# Crystals that contain molybdenum compared by formation energy and volume per atom

For 17 crystals that contain molybdenum we tabulate the formation energy and volume per atom. These are computed results, obtained with PET-OMAD-S using UPET.

| crystal | structure | formation energy (eV/atom) | volume per atom (Å³) |
|---|---|---|---|
| Hf2Nb2MoN5 | I4mm | -1.33 | 10.775 |
| TiRuMo2CN | Pmm2 | -0.39 | 11.702 |
| TaMoN | R3m | -0.67 | 12.388 |
| VW2MoSi8 | P-1 | -0.51 | 13.144 |
| Hf3Ti3Mo2N4 | C2 | -1.18 | 13.277 |
| CuRuMo2 | P4mm | 0.22 | 13.940 |
| TiMoSi2Ge2 | C2 | -0.47 | 14.299 |
| HfTiMo2Si8 | Pm | -0.46 | 14.304 |
| ZnAlRe2Mo2 | Cm | -0.03 | 14.507 |
| Ti2AlMo | Heusler | -0.30 | 15.409 |
| TiNbMo4 | P2/m | -0.11 | 15.620 |
| TiTaMo2 | Pmmm | -0.08 | 15.843 |
| Nb3AlPtMo3 | R3 | -0.29 | 15.967 |
| ZrHf2MoSi4 | Pmmm | -0.43 | 16.455 |
| Nb3Mo | Fm-3m | -0.05 | 16.871 |
| ScTi6Mo | P-6m2 | 0.10 | 16.973 |
| MoGeSnC | Pmm2 | 0.66 | 18.680 |

Of the crystals listed, MoGeSnC has the highest formation energy (0.66 eV/atom) and Hf2Nb2MoN5 the lowest (-1.33 eV/atom). The formation energy and the volume per atom tend to rise together: a higher formation energy mostly goes with a larger volume per atom. Compare CuRuMo2 with ZrHf2MoSi4. The formation energy is 0.22 eV/atom for CuRuMo2 and -0.43 eV/atom for ZrHf2MoSi4, so CuRuMo2 has the higher formation energy, but its volume per atom is smaller: 13.940 Å³ against 16.455 Å³.